# Table: degree of spin polarisation near the Fermi level and net spin moment per atom for crystals that contain iron

Below are calculated degree of spin polarisation near the Fermi level and net spin moment per atom for 16 crystals that contain iron. The method throughout is r2SCAN, and the code is VASP. Before these calculations, all structures had been relaxed with PBEsol. Keep in mind that the mean atomic mass is fixed by the formula and is not an output of the calculations.

| crystal | structure | degree of spin polarisation (%) | net moment per atom (μB) | mean atomic mass (u) |
|---|---|---|---|---|
| Fe5Co2 | Fmmm | 39.05 | 2.4 | 57 |
| FeCo | P2_1/m | 53.84 | 2.3 | 57 |
| Fe3Pt | Cu3Au type | 73.82 | 2.3 | 91 |
| Fe4N | Pm-3m | 63.43 | 2.1 | 47 |
| Fe5Co3Ni2 | Cmmm | 71.87 | 2.0 | 57 |
| Fe3NiPt | P4mm | 59.60 | 2.0 | 84 |
| Fe2Ni | cubic Laves | 18.73 | 1.9 | 57 |
| FeCo2Ni | P-6m2 | 67.44 | 1.8 | 58 |
| Fe2NiPt | R-3m | 66.48 | 1.7 | 91 |
| FeCo2Cu | P4/mmm | 46.08 | 1.6 | 59 |
| Fe2CoNi3Pt2 | Pmmm | 28.36 | 1.4 | 92 |
| MnFeNi5Pt | Pmmm | 37.63 | 1.3 | 75 |
| ZnFe3C | Pm-3m | 58.56 | 1.3 | 49 |
| GaFe3N | Pm-3m | 58.26 | 1.2 | 50 |
| GaFe3C | Pm-3m | 48.48 | 1.1 | 50 |
| Fe2Ni3Au3 | Pmmm | 70.27 | 1.1 | 110 |

The degree of spin polarisation near the Fermi level ranges from 18.73 % for Fe2Ni up to 73.82 % for Fe3Pt. Knowing the degree of spin polarisation near the Fermi level of a crystal here does not tell you much about its net spin moment per atom. For Fe3NiPt the degree of spin polarisation near the Fermi level is 59.60 % and the net spin moment per atom is 2.0 μB. For ZnFe3C the degree of spin polarisation near the Fermi level is almost the same, 58.56 %, but the net spin moment per atom is 1.3 μB.